This section reports calculated values of the ionisation energy and band gap for 12 films with (11-20) faces. All calculations were carried out in GPAW 26.7.0 at the PW91 level. Structural relaxation had been performed separately, with PBE, before the values reported here were computed.

| crystal | crystal structure | film | ionisation energy (eV) | band gap (eV) |
|---|---|---|---|---|
| Cd2Si2BiAs3(11-20) | – | 8 Å, Bi at the surface | 4.30 | 0.23 |
| In2BiSb(11-20) | R3m | 7.2 Å | 4.27 | 0.26 |
| SrAuBi(11-20) | P6_3/mmc | 9.8 Å | 3.89 | 0.35 |
| InN(11-20) | wurtzite | 9.0 Å | 5.42 | 0.39 |
| AlGaAsN(11-20) | R3m | 5.3 Å | 4.87 | 0.60 |
| Ge2SnTe2Se(11-20) | P3m1 | 6.3 Å | 4.92 | 0.63 |
| AgBiS2(11-20) | R-3m | 8.1 Å | 4.84 | 0.99 |
| Ga2PN(11-20) | P3m1 | 7.1 Å | 5.38 | 1.06 |
| SiSn(11-20) | R-3m | 6.4 Å, H-capped | 4.75 | 1.26 |
| ZnCdSeS(11-20) | P3m1 | 6.2 Å | 6.06 | 2.04 |
| MgZn3Se2S2(11-20) | P3m1 | 8.0 Å | 6.06 | 2.32 |
| NaHClF(11-20) | R3m | 10.2 Å | 6.99 | 4.78 |

In general, the band gap is larger where the ionisation energy is higher. The trend does not hold for all pairs. The ionisation energy of InN(11-20) is higher than that of SiSn(11-20) (5.42 eV against 4.75 eV), but its band gap is smaller (0.39 eV against 1.26 eV). The ionisation energy ranges from 3.89 eV for SrAuBi(11-20) to 6.99 eV for NaHClF(11-20). Averaged over the 4 crystals that contain bismuth, the ionisation energy is 4.33 eV. The average for the other crystals is 5.56 eV.